Calculated values of the minimum direct gap, lattice parameter a and density follow for 6 crystals of space group F-43m that contain oxygen. The method is PBEsol, and the program is ABINIT 10.8.3. Unlike the other columns, the mean atomic mass is fixed by the chemical formula.

```
crystal     minimum direct gap (eV)   a (Å)  density (g/cm³)  mean atomic mass (u)
NaSrHfBiO6                      1.6  8.2190            7.107                    59
SrLiHfBiO6                      1.7  8.2018            6.959                    58
HfSiO4                          5.0  8.1837            3.279                    45
BaNaZrTaO6                      2.7  8.1413            6.505                    53
TiSiO4                          4.4  7.8911            1.892                    23
SiGeO4                          4.3  7.6758            2.419                    27
```

The lattice parameter a ranges from 7.6758 Å for SiGeO4 to 8.2190 Å for NaSrHfBiO6. Crystals with a larger lattice parameter a mostly have a higher mean atomic mass as well. Compare HfSiO4 with BaNaZrTaO6: the lattice parameter a is 8.1837 Å and 8.1413 Å, so HfSiO4 has the larger lattice parameter a. The mean atomic mass of HfSiO4 (45 u) is nevertheless lower than that of BaNaZrTaO6 (53 u). Of the crystals in the table, 3 contain hafnium. Their mean lattice parameter a is 8.2015 Å, against 7.9027 Å for the remaining ones.